### Lattice parameter a and band gap of crystals of space group Imma that contain nitrogen

The following table covers 8 crystals of space group Imma that contain nitrogen and gives their lattice parameter a and band gap as calculated with PBE in VASP.

| crystal | a (Å) | band gap (eV) |
|---|---|---|
| Ge2SiN4 | 5.736 | 2.321 |
| Si2GeN4 | 5.623 | 1.851 |
| Hf2SnN4 | 6.381 | 1.457 |
| Zr2SnN4 | 6.407 | 1.254 |
| Ge2SnN4 | 6.072 | 0.476 |
| Sc3GaN4 | 4.488 | 0.364 |
| TiNbN2 | 6.149 | 0.000 |
| Zr2HfTiN4 | 6.378 | 0.000 |

At 6.407 Å, the lattice parameter a of Zr2SnN4 is the largest in the set. Sc3GaN4 has the smallest, 4.488 Å. The table shows no clear relation between the lattice parameter a and the band gap. The mean lattice parameter a is 6.287 Å over the 3 crystals that contain tin and 5.675 Å over the others. Hf2SnN4 and Zr2HfTiN4 share almost the same lattice parameter a (6.381 Å, 6.378 Å) and still differ clearly in band gap (1.457 eV, 0.000 eV).